Here we turn to 13 films with (010) faces, whose surface energy, electron affinity, band gap and ionisation energy were calculated with r2SCAN. All calculations were made in the unnamed code, and the table below sets out the results.

```
crystal          crystal structure    film  surface energy (J/m²)  electron affinity (eV)  band gap (eV)  ionisation energy (eV)
LuTaO4(010)                     Pc   5.0 Å                    0.9                   3.273           4.49                   7.767
YNbO4(010)                    C2/c  16.4 Å                    1.3                   3.564           3.84                   7.405
ScTaO4(010)                   P2/c  17.0 Å                    1.0                   2.744           4.54                   7.287
ThTi2O6(010)                  C2/m   3.8 Å                    0.9                   3.444           3.81                   7.253
VTlO3(010)                    Pbcm  21.9 Å                    0.2                   4.196           3.03                   7.229
Cd4HgTe4Se(010)               Imm2  11.4 Å                    0.3                   4.342           1.13                   5.476
Cu2SiSe3(010)                   Cc  17.4 Å                    0.4                   4.660           0.53                   5.191
Ag2GeTeS2(010)                Imm2  11.9 Å                    0.3                   4.621           0.52                   5.141
K4HfCS6(010)                  Imm2  11.3 Å                    0.2                   3.016           2.07                   5.085
SrS3(010)                     Aea2  12.1 Å                    0.3                   3.550           1.51                   5.055
TlAgSe(010)                   Pnma   9.2 Å                    0.3                   3.429           1.54                   4.970
Mg6Se5S(010)                  C2/m   5.7 Å                    0.9                   4.024           0.74                   4.766
SrCa4O5(010)                  C2/m   5.1 Å                    1.7                   1.460           1.84                   3.302
```

Of all the crystals in the table, ScTaO4(010) has the largest band gap, 4.54 eV, and Ag2GeTeS2(010) the smallest, 0.52 eV. The band gap tends to run against the electron affinity. Crystals whose electron affinity is larger mostly show a smaller band gap, though not in every case. Exceptions exist, and YNbO4(010) and SrCa4O5(010) provide one. Although YNbO4(010) has the larger electron affinity of the two, 3.564 eV against 1.460 eV, its band gap of 3.84 eV is larger than that of SrCa4O5(010), 1.84 eV. The comparison of VTlO3(010) with SrS3(010) likewise runs against the trend. The electron affinity of VTlO3(010) is larger (4.196 eV versus 3.550 eV), but its band gap of 3.03 eV is larger than the 1.51 eV of SrS3(010). The 6 crystals that contain oxygen have a mean band gap of 3.59 eV, the others one of 1.15 eV. A similar electron affinity does not mean a similar band gap, as YNbO4(010) and SrS3(010) show. Their electron affinity is 3.564 eV and 3.550 eV, their band gap 3.84 eV and 1.51 eV.